Films with (11-20) faces: ionisation energy, band gap and electron affinity

Below, 8 films with (11-20) faces are listed together with their ionisation energy, band gap and electron affinity. All values were obtained from calculations with revPBE in SIESTA 5.4.2. The geometries were taken from an earlier relaxation with PBE.

```json
[
  {"crystal": "BaCd2BiSb(11-20)", "crystal structure": "P3m1", "film": "4.9 Å", "ionisation energy (eV)": 3.8, "band gap (eV)": 1.26, "electron affinity (eV)": 2.51},
  {"crystal": "AlGaIn2Sb4(11-20)", "crystal structure": "R3m", "film": "9.1 Å", "ionisation energy (eV)": 4.5, "band gap (eV)": 0.92, "electron affinity (eV)": 3.54},
  {"crystal": "CsRbI2(11-20)", "crystal structure": "R-3m", "film": "8.1 Å", "ionisation energy (eV)": 4.5, "band gap (eV)": 3.55, "electron affinity (eV)": 0.96},
  {"crystal": "Ga3Sb2As(11-20)", "crystal structure": "P3m1", "film": "6.4 Å", "ionisation energy (eV)": 4.6, "band gap (eV)": 0.29, "electron affinity (eV)": 4.28},
  {"crystal": "Al3GaPN3(11-20)", "crystal structure": "P3m1", "film": "6.6 Å", "ionisation energy (eV)": 4.8, "band gap (eV)": 1.30, "electron affinity (eV)": 3.51},
  {"crystal": "Ga2SbAs(11-20)", "crystal structure": "R3m", "film": "4.2 Å", "ionisation energy (eV)": 4.8, "band gap (eV)": 1.38, "electron affinity (eV)": 3.46},
  {"crystal": "SiGe3(11-20)", "crystal structure": "P3m1", "film": "6.0 Å, H-capped", "ionisation energy (eV)": 5.0, "band gap (eV)": 2.09, "electron affinity (eV)": 2.87},
  {"crystal": "LiTaO3(11-20)", "crystal structure": "R3c", "film": "10.4 Å", "ionisation energy (eV)": 6.4, "band gap (eV)": 3.47, "electron affinity (eV)": 2.90}
]
```

As a rule, crystals whose band gap is larger have a smaller electron affinity. The tendency is not followed by Ga2SbAs(11-20) and BaCd2BiSb(11-20). Although the band gap of Ga2SbAs(11-20) is larger (1.38 eV against 1.26 eV), its electron affinity is larger than that of BaCd2BiSb(11-20) (3.46 eV against 2.51 eV).

Among the crystals listed, CsRbI2(11-20) has the largest band gap, at 3.55 eV, and Ga3Sb2As(11-20) the smallest, at 0.29 eV. A mean band gap of 0.96 eV is found for the 4 crystals that contain antimony. The others average 2.60 eV.